We report the density of states near the Fermi level and distance to the site's neighbours of 11 point defects in crystals that contain tellurium. All values were computed with rev-vdW-DF2 in VASP 6.6.1.

\begin{tabular}{lrrrr}
\hline
crystal & crystal structure & defect & DOS within 0.4 eV of the Fermi level (states/eV per atom) & mean distance to neighbours (Å) \\
\hline
GaGe2SbTe5 & P3m1 & Hg-doped, cell of 36 atoms & 0.37 & 3.10 \\
HfTaTe4 & P2/m & Sb-doped, cell of 24 atoms & 0.49 & 2.85 \\
ZrTiTeSe3 & Pm & Sn-doped, cell of 24 atoms & 0.34 & 2.81 \\
W4Te5S3 & Pm & 25\% Ta & 0.37 & 2.76 \\
NbWTe3S & P3m1 & As-doped, cell of 24 atoms & 0.53 & 2.60 \\
NbRhTe2Se2 & Pm & Cl-doped, cell of 24 atoms & 0.34 & 2.57 \\
Pt2TeSeS2 & P3m1 & Cl-doped, cell of 24 atoms & 0.33 & 2.57 \\
Pt2TeSe3 & P3m1 & 12.5\% Fe & 0.61 & 2.49 \\
PdPtTe2 & R3m & 12.5\% As & 0.50 & 2.46 \\
Pt3Te2Se4 & P3m1 & Fe-doped, cell of 36 atoms & 0.36 & 2.44 \\
PtTe & R-3m & 12.5\% P, +1\% biaxial strain in the (0001) plane & 0.46 & 2.31 \\
\hline
\end{tabular}

Knowing the density of states near the Fermi level of a crystal here does not indicate its distance to the site's neighbours in any clear way. The distance to the site's neighbours spans from 2.31 Å for PtTe with 12.5% P to 3.10 Å for Hg-doped GaGe2SbTe5.